## Maximum atomic spin moment, mean nearest-neighbour distance and density of crystals of space group P2_1/m: Calculated Values

Calculated with PBE in VASP 6.6.1, the maximum atomic spin moment, mean nearest-neighbour distance and density of 16 crystals of space group P2_1/m are collected in the table below.

```json
[
  {"crystal": "Y2TiCuO6", "max. spin moment of an atom (μB)": 0.193, "mean nearest-neighbour distance (Å)": 2.024, "density (g/cm³)": 5.5},
  {"crystal": "Hf2TiMoSi2", "max. spin moment of an atom (μB)": 0.379, "mean nearest-neighbour distance (Å)": 2.614, "density (g/cm³)": 9.1},
  {"crystal": "Co2SiGe", "max. spin moment of an atom (μB)": 0.384, "mean nearest-neighbour distance (Å)": 2.304, "density (g/cm³)": 7.3},
  {"crystal": "TiVO4", "max. spin moment of an atom (μB)": 0.928, "mean nearest-neighbour distance (Å)": 1.798, "density (g/cm³)": 2.7},
  {"crystal": "Ti4CoNiCu2", "max. spin moment of an atom (μB)": 1.060, "mean nearest-neighbour distance (Å)": 2.544, "density (g/cm³)": 6.5},
  {"crystal": "FeCoB2", "max. spin moment of an atom (μB)": 1.097, "mean nearest-neighbour distance (Å)": 1.959, "density (g/cm³)": 7.2},
  {"crystal": "CoNiCuSn", "max. spin moment of an atom (μB)": 1.211, "mean nearest-neighbour distance (Å)": 2.570, "density (g/cm³)": 9.2},
  {"crystal": "LiV2O4", "max. spin moment of an atom (μB)": 1.396, "mean nearest-neighbour distance (Å)": 1.935, "density (g/cm³)": 3.7},
  {"crystal": "CrNi6Mo", "max. spin moment of an atom (μB)": 1.492, "mean nearest-neighbour distance (Å)": 2.479, "density (g/cm³)": 9.0},
  {"crystal": "MnCoB2", "max. spin moment of an atom (μB)": 1.624, "mean nearest-neighbour distance (Å)": 1.961, "density (g/cm³)": 7.0},
  {"crystal": "CoCuAg", "max. spin moment of an atom (μB)": 1.719, "mean nearest-neighbour distance (Å)": 2.521, "density (g/cm³)": 9.2},
  {"crystal": "Fe2SeS", "max. spin moment of an atom (μB)": 2.605, "mean nearest-neighbour distance (Å)": 2.328, "density (g/cm³)": 6.0},
  {"crystal": "Mn2CuAgAs2", "max. spin moment of an atom (μB)": 3.417, "mean nearest-neighbour distance (Å)": 2.497, "density (g/cm³)": 7.4},
  {"crystal": "Ca2FeSbO6", "max. spin moment of an atom (μB)": 3.822, "mean nearest-neighbour distance (Å)": 2.071, "density (g/cm³)": 4.8},
  {"crystal": "Y2TiMnO6", "max. spin moment of an atom (μB)": 4.266, "mean nearest-neighbour distance (Å)": 2.046, "density (g/cm³)": 5.3},
  {"crystal": "EuZnAlP2", "max. spin moment of an atom (μB)": 6.549, "mean nearest-neighbour distance (Å)": 2.528, "density (g/cm³)": 5.1}
]
```

The density and the maximum atomic spin moment vary here without an evident connection. At 6.549 μB, the maximum atomic spin moment of EuZnAlP2 is the largest in the set, and at 0.193 μB, that of Y2TiCuO6 is the smallest. With almost equal densities of 7.3 g/cm³ and 7.4 g/cm³, the crystals Co2SiGe and Mn2CuAgAs2 still differ in maximum atomic spin moment, at 0.384 μB and 3.417 μB.